Crystals of four elements, computed elastic constant C44 and elastic constant C12

Calculated values of elastic constant C44 and elastic constant C12 for 15 crystals of four elements follow. Method: PBEsol. Program: unnamed code.

| crystal | structure | C44 (GPa) | C12 (GPa) |
|---|---|---|---|
| VWSi2Ge2 | P4/mmm | 185.26 | 141 |
| ZrNb2WN4 | P3m1 | 165.02 | 223 |
| Li2WSiO6 | P4/m | 114.27 | 110 |
| ScAl2InO6 | R3 | 97.05 | 167 |
| Hf2SiGeS2 | P-4m2 | 89.59 | 87 |
| TiTaRuW | F-43m | 73.46 | 178 |
| Li2NbSbO6 | P4/m | 71.15 | 122 |
| CuAgRhIr | P3m1 | 51.33 | 166 |
| Zn2AlAuTe4 | I-42m | 30.05 | 43 |
| MgZnCuO3 | P3m1 | 29.59 | 118 |
| AlGaIn2S6 | R3 | 25.87 | 78 |
| Zn5HgSe2S4 | P3m1 | 24.35 | 53 |
| Al2GaInSb4 | P3m1 | 21.00 | 35 |
| GaCdSbSe | R3m | 19.48 | 34 |
| In2AgAuO4 | P-6m2 | 13.72 | 78 |

The highest elastic constant C44 belongs to VWSi2Ge2, at 185.26 GPa. The lowest elastic constant C44 belongs to In2AgAuO4, at 13.72 GPa. In most cases, the elastic constant C12 is higher where the elastic constant C44 is higher. One case against the trend: for Li2WSiO6 the elastic constant C44 is 114.27 GPa and the elastic constant C12 is 110 GPa, for CuAgRhIr the elastic constant C44 is 51.33 GPa and the elastic constant C12 is 166 GPa. The higher elastic constant C44 here comes with the lower elastic constant C12. Averaged over the 4 crystals that contain tungsten, the elastic constant C44 is 134.50 GPa. Averaged over the others, it is 43.02 GPa.